## Volume per atom and density for a set of crystals of two elements

Below are the volume per atom and density for 8 crystals of two elements, calculated with PBE+D4 as implemented in VASP. The mean atomic mass does not depend on the calculations at all, as it is fixed by the formula.

```json
[
  {"crystal": "AlNi3 (Cu3Au type)", "volume per atom (Å³)": 11.0, "mean atomic mass (u)": 51, "density (g/cm³)": 7.68},
  {"crystal": "HfO2 (P4_2/nmc)", "volume per atom (Å³)": 11.0, "mean atomic mass (u)": 70, "density (g/cm³)": 10.56},
  {"crystal": "TaSe2 (CdI2 type)", "volume per atom (Å³)": 21.4, "mean atomic mass (u)": 113, "density (g/cm³)": 8.75},
  {"crystal": "SnSe (Cmcm)", "volume per atom (Å³)": 25.9, "mean atomic mass (u)": 99, "density (g/cm³)": 6.34},
  {"crystal": "WCl6 (R-3)", "volume per atom (Å³)": 26.0, "mean atomic mass (u)": 57, "density (g/cm³)": 3.62},
  {"crystal": "AlCl (rock salt)", "volume per atom (Å³)": 27.8, "mean atomic mass (u)": 31, "density (g/cm³)": 1.86},
  {"crystal": "CdSe (wurtzite)", "volume per atom (Å³)": 28.7, "mean atomic mass (u)": 96, "density (g/cm³)": 5.53},
  {"crystal": "SrCl2 (R3m)", "volume per atom (Å³)": 31.4, "mean atomic mass (u)": 53, "density (g/cm³)": 2.79}
]
```

Taking only the 3 crystals that contain chlorine, the average volume per atom is 28.4 Å³, compared with 19.6 Å³ for those that do not. There is a general tendency for the volume per atom to be smaller where the density is higher, with some exceptions. This does not hold for TaSe2 and AlNi3: the density of TaSe2 is higher (8.75 g/cm³ compared with 7.68 g/cm³), but its volume per atom is larger, 21.4 Å³ against 11.0 Å³. What makes TaSe2 the denser crystal, despite its larger volume per atom, is its mean atomic mass of 113 u, compared with 51 u for AlNi3. Since density is mean atomic mass over volume per atom, the heavier atoms are the reason.